Here the calculated band gap and volume per atom are shown for 7 crystals of space group Cmmm that contain tantalum. The values come from rSCAN calculations carried out in VASP. Unlike the other columns, the mean atomic mass needs no calculation, since it is fixed by the formula alone.

| crystal | mean atomic mass (u) | band gap (eV) | volume per atom (Å³) |
|---|---|---|---|
| TiTa | 114 | 0.000 | 17.483 |
| TaMo | 138 | 0.000 | 16.700 |
| TaGe | 127 | 0.000 | 19.344 |
| LiTa2AgO6 | 57 | 1.939 | 11.802 |
| KLiTa2O6 | 50 | 2.678 | 12.354 |
| NaLiTa2O6 | 49 | 2.822 | 11.597 |
| ScTaO4 | 48 | 3.039 | 11.891 |

The band gap mostly runs against the mean atomic mass, so that a higher mean atomic mass tends to come with a smaller band gap. Taken together, the 4 crystals in the table that contain oxygen have a mean band gap of 2.619 eV. For the other crystals, the mean is 0.000 eV.

Calculations of this kind do not show whether all of these crystals can be made, and some of them exist only on paper.